Calculated values of density and mean nearest-neighbour distance follow for 15 crystals that contain silicon. Method: rigid-ion Morse. Program: LAMMPS 22 Jul 2025. The calculations do not give the mean atomic mass. The formula fixes it.

```json
[
  {"crystal": "SiO2", "structure": "P4_2/mnm", "density (g/cm³)": 3.981, "mean atomic mass (u)": 20, "mean nearest-neighbour distance (Å)": 1.81},
  {"crystal": "Mg3SiO5", "structure": "R3m", "density (g/cm³)": 2.874, "mean atomic mass (u)": 20, "mean nearest-neighbour distance (Å)": 1.80},
  {"crystal": "TiSiO4", "structure": "Imm2", "density (g/cm³)": 1.866, "mean atomic mass (u)": 23, "mean nearest-neighbour distance (Å)": 1.65},
  {"crystal": "Si3GeO8", "structure": "Imm2", "density (g/cm³)": 4.572, "mean atomic mass (u)": 24, "mean nearest-neighbour distance (Å)": 1.82},
  {"crystal": "Ti3SiO8", "structure": "Immm", "density (g/cm³)": 4.174, "mean atomic mass (u)": 25, "mean nearest-neighbour distance (Å)": 1.89},
  {"crystal": "Ca3SiO5", "structure": "R3m", "density (g/cm³)": 3.014, "mean atomic mass (u)": 25, "mean nearest-neighbour distance (Å)": 1.94},
  {"crystal": "Si3Ge2O10", "structure": "Imm2", "density (g/cm³)": 1.811, "mean atomic mass (u)": 26, "mean nearest-neighbour distance (Å)": 1.63},
  {"crystal": "SiGeO4", "structure": "R-3m", "density (g/cm³)": 2.412, "mean atomic mass (u)": 27, "mean nearest-neighbour distance (Å)": 1.65},
  {"crystal": "ZrSiO4", "structure": "P-3m1", "density (g/cm³)": 2.125, "mean atomic mass (u)": 31, "mean nearest-neighbour distance (Å)": 1.78},
  {"crystal": "SiGe3O8", "structure": "Pmmm", "density (g/cm³)": 5.660, "mean atomic mass (u)": 31, "mean nearest-neighbour distance (Å)": 1.86},
  {"crystal": "Si2GeSnO8", "structure": "P3", "density (g/cm³)": 2.715, "mean atomic mass (u)": 31, "mean nearest-neighbour distance (Å)": 1.67},
  {"crystal": "Si2GeSnO8", "structure": "C2", "density (g/cm³)": 3.102, "mean atomic mass (u)": 31, "mean nearest-neighbour distance (Å)": 1.66},
  {"crystal": "SiGe2SnO8", "structure": "P3m1", "density (g/cm³)": 2.687, "mean atomic mass (u)": 35, "mean nearest-neighbour distance (Å)": 1.69},
  {"crystal": "SnSiO4", "structure": "P-42_1m", "density (g/cm³)": 5.788, "mean atomic mass (u)": 35, "mean nearest-neighbour distance (Å)": 1.88},
  {"crystal": "SnSiO4", "structure": "Fmmm", "density (g/cm³)": 2.505, "mean atomic mass (u)": 35, "mean nearest-neighbour distance (Å)": 1.71}
]
```

- Crystals with a larger mean nearest-neighbour distance mostly have a higher density as well.
- Compare Ca3SiO5 and Si3GeO8. Mean nearest-neighbour distance: 1.94 Å and 1.82 Å. Density: 3.014 g/cm³ and 4.572 g/cm³. So Ca3SiO5 has the larger mean nearest-neighbour distance but the lower density.
- The density ranges from 1.811 g/cm³ for Si3Ge2O10 to 5.788 g/cm³ for SnSiO4 (P-42_1m).